# The transverse speed of sound and volume per atom of crystals of space group Fd-3m from calculation

I calculated the transverse speed of sound and volume per atom of 11 crystals of space group Fd-3m with SevenNet-l3i5, using SevenNet, and collect the results in the table below.

```
crystal   transverse speed of sound (km/s)  volume per atom (Å³)
Sc2Ti2O7                              4.64                  11.0
Sc2Zr2O7                              3.89                  12.4
Lu2Mn2O7                              3.53                  11.0
La2Mn2O7                              3.47                  12.8
Sc2Hf2O7                              3.45                  12.2
Cd2Ru2O7                              3.11                  12.3
Sr2NF                                 2.69                  19.3
NiPd                                  2.45                  13.4
SnS2                                  2.21                  24.4
SnSe2                                 1.57                  28.5
SnTe2                                 1.02                  35.5
```

The transverse speed of sound ranges from 1.02 km/s for SnTe2 to 4.64 km/s for Sc2Ti2O7. On the whole, the transverse speed of sound falls as the volume per atom rises: where the volume per atom is larger, the transverse speed of sound is mostly lower. This does not hold for Sc2Zr2O7 and Sc2Hf2O7. Although Sc2Zr2O7 has the larger volume per atom (12.4 Å³ against 12.2 Å³), its transverse speed of sound (3.89 km/s) is higher than that of Sc2Hf2O7 (3.45 km/s). Along Sc2Ti2O7 4.64 km/s, Sc2Zr2O7 3.89 km/s, Sc2Hf2O7 3.45 km/s, where one element descends its group, each step brings a drop in the transverse speed of sound. The 3 crystals that contain tin have a mean transverse speed of sound of 1.60 km/s, compared with 3.40 km/s for the remaining ones.